Calculated formation energy, lattice parameter a and density of states near the Fermi level of crystals of space group P3m1 that contain lead

In GPAW, with LDA, the formation energy, lattice parameter a and density of states near the Fermi level were calculated for 9 crystals of space group P3m1 that contain lead, and the table reports the results. The column of mean atomic mass needs no calculation, since it follows from the formula.

<table>
<tr><th>crystal</th><th>mean atomic mass (u)</th><th>formation energy (eV/atom)</th><th>a (Å)</th><th>DOS within 0.2 eV of the Fermi level (states/eV per atom)</th></tr>
<tr><td>Ge3Pb</td><td>106</td><td>0.205</td><td>4.1630</td><td>0.2</td></tr>
<tr><td>Si3Ge2PbC2</td><td>58</td><td>0.266</td><td>3.1550</td><td>0.2</td></tr>
<tr><td>Ge2PbC3</td><td>65</td><td>0.928</td><td>3.3512</td><td>0.2</td></tr>
<tr><td>Ge6SnPb</td><td>95</td><td>0.124</td><td>4.1430</td><td>0.1</td></tr>
<tr><td>Ge2Pb3C</td><td>130</td><td>0.803</td><td>4.1538</td><td>0.2</td></tr>
<tr><td>SiPbAs2</td><td>96</td><td>0.264</td><td>4.3355</td><td>0.4</td></tr>
<tr><td>Ge2PbC</td><td>91</td><td>0.560</td><td>3.2025</td><td>0.5</td></tr>
<tr><td>GeSnPb2C2</td><td>105</td><td>1.038</td><td>3.5067</td><td>0.4</td></tr>
<tr><td>Si3Sn2Pb3</td><td>118</td><td>0.322</td><td>4.3576</td><td>0.1</td></tr>
</table>

Of all entries, Si3Sn2Pb3 shows the largest lattice parameter a and Si3Ge2PbC2 the smallest, with 4.3576 Å and 3.1550 Å respectively. In general, a higher mean atomic mass goes with a larger lattice parameter a in this table. Compare Ge2Pb3C and SiPbAs2. Although the mean atomic mass of Ge2Pb3C is higher (130 u against 96 u), its lattice parameter a (4.1538 Å) is smaller than the 4.3355 Å of SiPbAs2. The 5 crystals that contain carbon have a mean lattice parameter a of 3.4738 Å, the others one of 4.2498 Å.